Calculated ionisation energy, electron affinity and minimum direct gap of films with (110) faces that contain chlorine

Below are the ionisation energy, electron affinity and minimum direct gap of 6 films with (110) faces that contain chlorine. All values come from calculations with r2SCAN in VASP 6.6.1. All calculations start from structures previously relaxed with PBE.

| crystal | crystal structure | film | ionisation energy (eV) | electron affinity (eV) | minimum direct gap (eV) |
|---|---|---|---|---|---|
| BaCl2(110) | fluorite | 7.7 Å | 6.261 | 1.0 | 5.31 |
| CsRbClF(110) | P4mm | 9.5 Å | 5.949 | 0.7 | 5.22 |
| NaCl(110) | rock salt | 18.1 Å | 6.582 | 1.4 | 5.14 |
| KCl(110) | CsCl type | 16.3 Å | 5.853 | 0.8 | 5.06 |
| Rb2BrCl(110) | P4/mmm | 14.5 Å | 5.652 | 1.0 | 4.66 |
| AgCl(110) | rock salt | 11.9 Å | 5.936 | 4.4 | 1.53 |

At 6.582 eV, the ionisation energy of NaCl(110) is the highest in the set. That of Rb2BrCl(110), 5.652 eV, is the lowest. Taken over the whole table, a higher ionisation energy is mostly found together with a larger minimum direct gap. An exception is BaCl2(110) against NaCl(110): BaCl2(110) has the larger minimum direct gap of the two (5.31 eV against 5.14 eV), yet its ionisation energy of 6.261 eV is lower than that of NaCl(110) (6.582 eV).